**A data brief on nitrogen-doped crystals that contain carbon: maximum gap near the Fermi level, distance to the site's neighbours and change in volume per atom**

Listed here are 8 nitrogen-doped crystals that contain carbon together with their maximum gap near the Fermi level, distance to the site's neighbours and change in volume per atom. The values come from PBEsol calculations run in Quantum ESPRESSO.

\begin{tabular}{lrrrrr}
\hline
crystal & crystal structure & defect & max. gap near the Fermi level (eV) & mean distance to neighbours (Å) & change in volume (\%) \\
\hline
TiC & zinc blende & N-doped, cell of 32 atoms & 0.26 & 1.997 & -0.71 \\
ZrSiC2 & R3m & N-doped, cell of 28 atoms & 1.18 & 1.968 & -0.70 \\
Ti2Si3C5 & Cm & N-doped, cell of 30 atoms & 1.11 & 1.926 & -0.84 \\
SiC & wurtzite & N-doped, −0.75\% biaxial strain in the (0001) plane, cell of 36 atoms & 2.10 & 1.901 & -0.21 \\
Si4SnC5 & Cm & N-doped, cell of 30 atoms & 1.15 & 1.829 & -0.73 \\
BeSiCO & Pmm2 & N-doped, cell of 32 atoms & 0.72 & 1.759 & -0.65 \\
C & diamond & N-doped, +0.5\% biaxial strain in the (111) plane, cell of 32 atoms & 3.40 & 1.592 & 0.06 \\
NaAlH2CO5 & Imma & N-doped, cell of 40 atoms & 3.83 & 1.302 & 0.70 \\
\hline
\end{tabular}

The distance to the site's neighbours ranges from 1.302 Å for N-doped NaAlH2CO5 to 1.997 Å for N-doped TiC. As a rule, the change in volume per atom is smaller where the distance to the site's neighbours is larger, though the trend is not strict. The trend does not hold for N-doped TiC and N-doped Ti2Si3C5. Although N-doped TiC has a larger distance to the site's neighbours (1.997 Å versus 1.926 Å), its change in volume per atom is larger, at -0.71 % compared with -0.84 %. A further case is N-doped ZrSiC2 compared with N-doped Si4SnC5. Although N-doped ZrSiC2 has the larger distance to the site's neighbours (1.968 Å versus 1.829 Å), its change in volume per atom is larger, at -0.70 % versus -0.73 %.